Change in volume per atom and substitution energy of point defects in crystals that contain silicon

We use VASP with r2SCAN to calculate the change in volume per atom and substitution energy of 10 point defects in crystals that contain silicon. The table shows the results.

```
crystal,crystal structure,defect,change in volume (%),substitution energy (eV)
Si5C,P2/m,"O-doped, cell of 24 atoms",4.5,-1.60
Si7Ge,I-42m,"Sb-doped, cell of 32 atoms",1.5,1.09
Si4SnC5,P3m1,"Bi-doped, cell of 40 atoms",1.3,3.12
Ni4Pd3SiGe4,I4mm,"Zn-doped, cell of 24 atoms",0.8,0.78
ZrCuSi2,P4/nmm,"Ga-doped, cell of 32 atoms",0.5,0.36
CrCo2Si,Heusler,"Fe-doped, cell of 32 atoms",0.1,-0.50
HfSi4C5,I-4,"N-doped, cell of 40 atoms",-0.6,-0.44
Si5Ge3,Pm,"P-doped, cell of 32 atoms",-0.7,0.52
SiGe,R-3m,"P-doped, cell of 32 atoms",-0.8,0.52
Si5Ge2,Imm2,"P-doped, cell of 28 atoms",-1.3,0.33
```

In this table, the change in volume per atom and the substitution energy show no clear relation. At 3.12 eV, the substitution energy of Bi-doped Si4SnC5 is the highest substitution energy in the table. The lowest substitution energy belongs to O-doped Si5C, with -1.60 eV.